## Calculated volume per atom, minimum direct gap and density of crystals that contain tin

For this exercise I calculated the volume per atom, minimum direct gap and density of 9 crystals that contain tin with PW91, running SIESTA 5.4.2, and collected the results in the table below. Unlike the other columns, the mean atomic mass needs no calculation beyond the formula.

| crystal | structure | volume per atom (Å³) | minimum direct gap (eV) | density (g/cm³) | mean atomic mass (u) |
|---|---|---|---|---|---|
| Rb2SnF6 | P-3m1 | 17.97 | 4.83 | 4.14 | 44.8 |
| LaTaSn2O6 | R-3 | 15.59 | 2.43 | 6.96 | 65.3 |
| ZrSnPb2O6 | R3m | 14.76 | 2.84 | 8.10 | 72.0 |
| SnPbO3 | cubic perovskite | 14.33 | 1.40 | 8.67 | 74.8 |
| MgSn2O5 | Cmcm | 13.88 | 1.45 | 5.11 | 42.7 |
| Li2SnF6 | P-31m | 11.53 | 4.44 | 3.95 | 27.4 |
| SnSiO4 | I4_1/amd | 11.21 | 1.49 | 5.20 | 35.1 |
| ZrTi2SnO8 | Pmm2 | 11.01 | 2.31 | 5.45 | 36.1 |
| SnSiO4 | I4_1/a | 10.25 | 1.39 | 5.69 | 35.1 |

As a rule, where the mean atomic mass is higher, the volume per atom is larger too. There are exceptions, such as SnPbO3 and Rb2SnF6: SnPbO3 has the higher mean atomic mass (74.8 u against 44.8 u), yet its volume per atom is smaller (14.33 Å³ against 17.97 Å³). ZrTi2SnO8 and Li2SnF6 likewise go against the trend. I get 36.1 u and 27.4 u for the mean atomic mass of ZrTi2SnO8 and Li2SnF6, so ZrTi2SnO8 has the higher mean atomic mass. Its volume per atom, however, is smaller: 11.01 Å³ for ZrTi2SnO8 and 11.53 Å³ for Li2SnF6.

Calculations of this kind do not tell us whether all of these crystals can be made, and some of them exist only on paper.